Exercise: comparing maximum shift of a host atom, density of states near the Fermi level and outward shift of the neighbours across point defects in crystals that contain niobium

We start from a table of 9 point defects in crystals that contain niobium. For each one it gives the maximum shift of a host atom, density of states near the Fermi level and outward shift of the neighbours, as calculated with PBE in VASP 6.6.1.

```
crystal    crystal structure                                                      defect  max. shift of a host atom (Å)  DOS within 0.4 eV of the Fermi level (states/eV per atom)  mean outward shift of neighbours (Å)
NbCo2            cubic Laves                         Co-on-Nb antisite, cell of 24 atoms                           0.20                                                       1.53                                -0.048
TiNbCo4                F-43m                         Nb-on-Co antisite, cell of 24 atoms                           0.12                                                       1.42                                 0.039
Nb6SnPb                 Pm-3                         Pb-on-Nb antisite, cell of 32 atoms                           0.16                                                       0.83                                 0.073
Ti5Nb3Si8               Cmmm                  Ti vacancy (site 3 of 3), cell of 31 atoms                           0.15                                                       0.66                                -0.079
TiNbAl6                 C2/m  Al vacancy (next to 8 Al, 2 Nb and 2 Ti), cell of 23 atoms                           0.08                                                       0.50                                -0.017
NbVN2                   Pmma          N vacancy (next to 2 Nb and 4 V), cell of 31 atoms                           0.06                                                       0.46                                 0.026
Ta2NbVO8                Cmm2           Nb-on-Ta antisite (site 1 of 2), cell of 24 atoms                           0.07                                                       0.44                                 0.009
NbC                rock salt                                Nb vacancy, cell of 31 atoms                           0.06                                                       0.35                                 0.015
TiTaNb2C4               P2/m                                Ta vacancy, cell of 31 atoms                           0.08                                                       0.29                                 0.047
```

Comparing the outward shift of the neighbours and the density of states near the Fermi level column, we find no clear trend between them. Of the crystals in the table, the Pb-on-Nb antisite in Nb6SnPb has the largest outward shift of the neighbours, 0.073 Å, and the Ti vacancy in Ti5Nb3Si8 the smallest, -0.079 Å.